The values in this table were calculated, not taken from elsewhere: surface energy, mean nearest-neighbour distance and work function for 11 films with (001) faces, from PBEsol runs in SIESTA.

\begin{tabular}{lrrrrr}
\hline
crystal & crystal structure & film & surface energy (J/m²) & mean nearest-neighbour distance (Å) & work function (eV) \\
\hline
LaS(001) & rock salt & 14.5 Å & 0.715 & 2.87 & 2.15 \\
PdBi2(001) & C2/m & 11.2 Å & 0.594 & 2.82 & 4.06 \\
Pt(001) & fcc & 15.6 Å & 2.533 & 2.75 & 5.63 \\
AuSn4(001) & Ccce & 6.7 Å & 0.691 & 2.72 & 3.99 \\
Al5Co(001) & P2/m & 6.5 Å & 1.189 & 2.61 & 3.97 \\
ZrTiSiGe(001) & P2\_1/m & 13.6 Å & 2.777 & 2.55 & 2.35 \\
VNi2(001) & Immm & 7.4 Å & 3.474 & 2.46 & 4.48 \\
Si(001) & I4\_1/amd & 8.6 Å & 1.274 & 2.45 & 4.70 \\
Ti3CN2(001) & I4/mmm & 19.1 Å & 1.467 & 2.09 & 2.91 \\
SrNiO2(001) & Cmcm & 5.6 Å & 1.229 & 2.02 & 3.03 \\
MoO2(001) & P4\_2/mnm & 6.7 Å & 1.748 & 1.92 & 3.83 \\
\hline
\end{tabular}

Across these crystals, knowing the work function told little about the surface energy. The smallest work function belonged to LaS(001) (2.15 eV) and the largest work function to Pt(001) (5.63 eV).